The following table contains the bulk modulus and lattice parameter a of 11 crystals of space group P-3m1 that contain tin. These values were obtained by calculation with PET-OMAD-S, run in UPET.

| crystal | bulk modulus (GPa) | a (Å) |
|---|---|---|
| Cu5PdSn6 | 88.4 | 4.109 |
| CuAu5Sn6 | 85.3 | 4.295 |
| CuAuSn2 | 85.0 | 4.229 |
| InAu2Sn | 84.5 | 4.297 |
| ZnPtSn2 | 79.7 | 4.324 |
| Mg2SnS3 | 69.5 | 3.786 |
| Ge3SnSb4 | 59.4 | 4.007 |
| GeSn3Sb4 | 54.8 | 4.137 |
| SnPb2SeS2 | 53.3 | 4.185 |
| Y3Mg2Sn | 48.7 | 5.252 |
| GeSn2Te2Se | 47.3 | 4.265 |

No crystal in the table exceeded Cu5PdSn6 in bulk modulus (88.4 GPa), and none fell below GeSn2Te2Se (47.3 GPa). The values did not reveal any clear connection between the lattice parameter a and the bulk modulus.

Splitting the table gave a mean bulk modulus of 86.2 GPa for the 3 crystals that contain copper and of 62.1 GPa for the others. With almost the same lattice parameter a (4.295 Å against 4.265 Å), CuAu5Sn6 and GeSn2Te2Se still differed markedly in bulk modulus (85.3 GPa against 47.3 GPa).